Calculated refractive index at 589 nm, volume per atom and formation energy for crystals of space group Cm

The refractive index at 589 nm, volume per atom and formation energy of 13 crystals of space group Cm are tabulated below. I obtained them from calculations with r2SCAN, carried out in VASP 6.6.1. I derived the mean atomic mass from each formula. It is not an output of the calculations.

| crystal | refractive index at 589 nm | volume per atom (Å³) | formation energy (eV/atom) | mean atomic mass (u) |
|---|---|---|---|---|
| LuScC3N6 | 2.4 | 11.55 | −0.91 | 31 |
| ScInC3N6 | 2.5 | 11.56 | −0.42 | 25 |
| YScC3N6 | 2.4 | 11.87 | −0.93 | 23 |
| CaNbVO6 | 2.4 | 13.00 | −2.99 | 31 |
| BaSrAs2O6 | 2.5 | 15.00 | −2.16 | 47 |
| BaSrP2O6 | 1.0 | 15.58 | −2.61 | 38 |
| BaSrBi2O6 | 1.6 | 16.16 | −2.02 | 74 |
| Cu2GeS3 | 2.9 | 18.50 | −0.33 | 49 |
| Ag4TeSeS4 | 2.8 | 19.94 | −0.05 | 77 |
| Ag4TeSe3S2 | 2.9 | 20.92 | −0.06 | 86 |
| Cu2HgGeTeS3 | 3.2 | 21.93 | −0.30 | 78 |
| Cu2HgGeTe3S | 3.1 | 26.31 | −0.19 | 102 |
| Ag2HgSnSe2S2 | 2.8 | 26.37 | −0.29 | 95 |

No crystal in the table exceeds Cu2HgGeTeS3 in refractive index at 589 nm (3.2), and none falls below BaSrP2O6 (1.0). In general, a higher formation energy goes with a higher refractive index at 589 nm in this set, with some exceptions.

One exception is Ag4TeSeS4: its formation energy is higher than that of Cu2HgGeTeS3 (−0.05 eV/atom against −0.30 eV/atom), yet its refractive index at 589 nm is lower (2.8 against 3.2). A further counterexample is LuScC3N6 compared with BaSrAs2O6. The formation energy of LuScC3N6 is higher (−0.91 eV/atom vs. −2.16 eV/atom), while its refractive index at 589 nm of 2.4 is lower than the 2.5 I computed for BaSrAs2O6. Taking only the 3 crystals that contain barium, I get a mean refractive index at 589 nm of 1.7, compared with 2.7 for all other entries.